For this report I calculated the density of states at the Fermi level, volume per atom and minimum optical phonon frequency of 8 crystals that contain tin, using r2SCAN in the unnamed plane-wave code, and the results are gathered in the table below.

<table>
<tr><th>crystal</th><th>DOS at the Fermi level (states/eV per atom)</th><th>volume per atom (Å³)</th><th>min. optical phonon at Γ (cm⁻¹)</th></tr>
<tr><td>SnPb3 (C2/m)</td><td>0.49</td><td>30.281</td><td>21.6</td></tr>
<tr><td>GeSn (wurtzite)</td><td>0.01</td><td>28.745</td><td>41.3</td></tr>
<tr><td>MoSn2 (I4/mmm)</td><td>0.09</td><td>19.450</td><td>149.9</td></tr>
<tr><td>RhSn (NiAs type)</td><td>0.33</td><td>19.035</td><td>142.3</td></tr>
<tr><td>ZnNiSn2 (P-3m1)</td><td>0.37</td><td>19.002</td><td>116.8</td></tr>
<tr><td>Ti3Sn (Cu3Au type)</td><td>0.93</td><td>17.912</td><td>161.4</td></tr>
<tr><td>Ni2AuSn (Heusler)</td><td>0.50</td><td>14.420</td><td>131.8</td></tr>
<tr><td>Ni2AgSn (Heusler)</td><td>0.53</td><td>14.338</td><td>145.2</td></tr>
</table>

The density of states at the Fermi level is highest for Ti3Sn, at 0.93 states/eV per atom, and lowest for GeSn, at 0.01 states/eV per atom. The data suggest that the density of states at the Fermi level tends to decrease as the volume per atom increases, even if not every crystal follows this. One exception concerns SnPb3 and MoSn2. The volume per atom is larger for SnPb3 (30.281 Å³) than for MoSn2 (19.450 Å³), while the density of states at the Fermi level of SnPb3, at 0.49 states/eV per atom, is higher than that of MoSn2, at 0.09 states/eV per atom.